## Calculated formation energy and mean nearest-neighbour distance of crystals of space group Pmmm

The table below lists the formation energy and mean nearest-neighbour distance of 18 crystals of space group Pmmm, all calculated at the PBE level with Quantum ESPRESSO 7.5.

| crystal | formation energy (eV/atom) | mean nearest-neighbour distance (Å) |
|---|---|---|
| Ti3Al5 | -0.420 | 2.763 |
| TiTa2NbAl12 | -0.369 | 2.719 |
| ZrTiSiGe | -0.493 | 2.717 |
| Ta2Ni3Ru3 | -0.300 | 2.644 |
| Ti2SiGe | -0.481 | 2.633 |
| MnFe2Ni7Pt2 | -0.171 | 2.540 |
| AlAuPt10P2 | -0.387 | 2.519 |
| CoNi2Cu3 | 0.029 | 2.492 |
| Ni3Cu | 0.031 | 2.479 |
| Co3NiSi8 | -0.447 | 2.312 |
| Na3InO2 | -0.918 | 2.287 |
| Ba2LaAg3O7 | -1.518 | 2.243 |
| Ta5VC6 | -0.620 | 2.199 |
| KNaTaNbO6 | -2.576 | 2.165 |
| Hf3Ti5N8 | -1.710 | 2.156 |
| HfIr2WO8 | -1.657 | 2.002 |
| Zr2TiGeO8 | -2.792 | 1.985 |
| TiIr2RuO8 | -1.368 | 1.978 |

A higher formation energy tends to accompany a larger mean nearest-neighbour distance in this table. Compare Ni3Cu with Ti3Al5. With 0.031 eV/atom against -0.420 eV/atom, Ni3Cu has a higher formation energy, yet its mean nearest-neighbour distance of 2.479 Å is smaller than the 2.763 Å of Ti3Al5. The tendency is also broken by CoNi2Cu3 and ZrTiSiGe. Of the two, CoNi2Cu3 has the higher formation energy, 0.029 eV/atom as against -0.493 eV/atom, while its mean nearest-neighbour distance (2.492 Å) is nonetheless smaller than that of ZrTiSiGe (2.717 Å).